Values of formation energy, mean nearest-neighbour distance and maximum zone-centre phonon frequency without LO shift across crystals of space group P3m1

For 14 crystals of space group P3m1, the formation energy, mean nearest-neighbour distance and maximum zone-centre phonon frequency without LO shift were calculated with SevenNet-0 using SevenNet 0.13.0 and are given below.

| crystal | formation energy (eV/atom) | mean nearest-neighbour distance (Å) | max. phonon at Γ, no LO shift (cm⁻¹) |
|---|---|---|---|
| La2LuYO6 | -3.481 | 2.34 | 552 |
| SrLiLaZr3O9 | -3.128 | 2.12 | 836 |
| HfSiSn2O8 | -2.164 | 1.80 | 1068 |
| Al3NiRhIr | -0.917 | 2.55 | 267 |
| VMo7N8 | -0.558 | 2.11 | 654 |
| Ni3Si5Bi | -0.294 | 2.36 | 352 |
| AlIn2AsN2 | -0.242 | 2.14 | 673 |
| TaWMoAs3 | -0.209 | 2.58 | 253 |
| Ni3PtTe3Se | -0.192 | 2.63 | 197 |
| TaNb2Co8Mo | -0.185 | 2.49 | 315 |
| Cu2SeS | -0.169 | 2.30 | 427 |
| PtRhRu2 | 0.061 | 2.69 | 238 |
| Co6Ni5Ru3 | 0.108 | 2.49 | 316 |
| InBP2 | 0.128 | 2.12 | 553 |

In most cases, the mean nearest-neighbour distance is smaller where the maximum zone-centre phonon frequency without LO shift is higher. Compared with VMo7N8, SrLiLaZr3O9 has a higher maximum zone-centre phonon frequency without LO shift, 836 cm⁻¹ against 654 cm⁻¹, and nevertheless a larger mean nearest-neighbour distance, 2.12 Å against 2.11 Å. A mean maximum zone-centre phonon frequency without LO shift of 819 cm⁻¹ is found for the 3 crystals that contain oxygen, against 386 cm⁻¹ for all others. With 1068 cm⁻¹, HfSiSn2O8 shows the highest maximum zone-centre phonon frequency without LO shift. Ni3PtTe3Se shows the lowest, with 197 cm⁻¹.